**Crystals of four elements: calculated density of states near the Fermi level and Fermi velocity**

Here we give the density of states near the Fermi level and Fermi velocity for 12 crystals of four elements. These are calculated values, obtained with rev-vdW-DF2 in CP2K 2026.2. All calculations start from structures previously relaxed with r2SCAN. Unlike the other columns, the mean atomic mass comes from the formula alone, not from the calculations.

| crystal | structure | DOS within 0.2 eV of the Fermi level (states/eV per atom) | mean Fermi velocity (×10⁵ m/s) | mean atomic mass (u) |
|---|---|---|---|---|
| HfVCN | R3m | 0.453 | 3.950 | 63.9 |
| ZrNbCN | R3m | 0.335 | 6.591 | 52.5 |
| ZrHfCN | R3m | 0.243 | 8.511 | 73.9 |
| IrRuWMo | Pmmm | 0.773 | 6.118 | 143.3 |
| ZrTiCN | R3m | 0.311 | 6.505 | 41.3 |
| ZrNbSiGe | Pmmm | 0.570 | 5.313 | 71.2 |
| HfNbSiC | R3m | 0.723 | 3.301 | 77.9 |
| PtIrWMo | Pmmm | 0.603 | 4.896 | 166.8 |
| ZrTaSiGe | Pmmm | 0.494 | 5.962 | 93.2 |
| RhIrWMo | Pmmm | 0.498 | 7.054 | 143.7 |
| TaNbCN | P3m1 | 0.510 | 3.791 | 75.0 |
| ZrVCN | R3m | 0.455 | 3.954 | 42.0 |

ZrHfCN and IrRuWMo mark the lower and upper limits of the density of states near the Fermi level, with 0.243 states/eV per atom and 0.773 states/eV per atom respectively. Crystals with a higher density of states near the Fermi level tend to have a higher mean atomic mass as well, though not without exceptions.

The rule does not hold for every pair. Although ZrVCN has the higher density of states near the Fermi level (0.455 states/eV per atom, compared with 0.243 states/eV per atom for ZrHfCN), its mean atomic mass of 42.0 u is lower than the 73.9 u of ZrHfCN. Likewise, ZrNbSiGe has a higher density of states near the Fermi level than ZrTaSiGe (0.570 states/eV per atom and 0.494 states/eV per atom), and yet the mean atomic mass is lower for ZrNbSiGe, with 71.2 u as opposed to 93.2 u for ZrTaSiGe. Mean density of states near the Fermi level: 0.385 states/eV per atom for the 6 crystals that contain nitrogen, 0.610 states/eV per atom for all others.